# Calculated density, mean nearest-neighbour distance and Fermi velocity for crystals of four elements

Below are the density, mean nearest-neighbour distance and Fermi velocity of 19 crystals of four elements. Each value was computed with PBE in ABINIT.

```
crystal           density (g/cm³)  mean nearest-neighbour distance (Å)  mean Fermi velocity (×10⁵ m/s)
PtIrRuW (Pmm2)              18.79                                 2.72                           3.280
LuYAuOs (F-43m)             12.97                                 3.00                           6.477
LuYCuOs (F-43m)             10.92                                 2.95                           5.491
ZrVMnOs (F-43m)             10.78                                 2.69                           3.720
ZnHgBiCl (P3m1)              6.22                                 2.63                           4.135
HfVMnOs (F-43m)             13.36                                 2.68                           3.746
LuYZnOs (F-43m)             10.61                                 2.98                           5.118
AlCoCuIr (F-43m)            11.19                                 2.54                           2.592
InAgPCl (P-6m2)              4.53                                 2.70                           5.095
AlCoNiIr (F-43m)            11.18                                 2.53                           2.493
LiMgPdSn (F-43m)             6.14                                 2.82                           9.583
LuYMgOs (F-43m)              9.25                                 3.03                           4.321
ZnHgBiBr (P3m1)              6.50                                 2.74                           3.408
TaVSiC (R3m)                 8.70                                 2.23                           3.495
TaPtIrW (Pmm2)              19.77                                 2.77                           4.062
AlCoAgIr (F-43m)            11.25                                 2.64                           2.618
HfAlWC (R3m)                11.09                                 2.33                           3.915
LiMgAuSn (F-43m)             7.64                                 2.90                           8.298
TaAlWC (R3m)                11.77                                 2.32                           3.802
```

Sorted by mean nearest-neighbour distance, the crystals fall roughly into the same order by Fermi velocity. A larger mean nearest-neighbour distance usually comes with a higher Fermi velocity. The tendency does not hold for PtIrRuW and HfAlWC. The mean nearest-neighbour distance of PtIrRuW, 2.72 Å, is larger than that of HfAlWC, 2.33 Å, but its Fermi velocity, 3.280 ×10⁵ m/s, is lower than the 3.915 ×10⁵ m/s of HfAlWC. A further case is given by ZnHgBiBr, whose mean nearest-neighbour distance is 2.74 Å and thus larger than that of ZnHgBiCl (2.63 Å). Its Fermi velocity, however, is lower: 3.408 ×10⁵ m/s for ZnHgBiBr against 4.135 ×10⁵ m/s for ZnHgBiCl. Averaged over the 3 crystals that contain magnesium, the Fermi velocity is 7.401 ×10⁵ m/s, compared with 3.965 ×10⁵ m/s for the rest. The Fermi velocity ranges from 2.493 ×10⁵ m/s for AlCoNiIr to 9.583 ×10⁵ m/s for LiMgPdSn.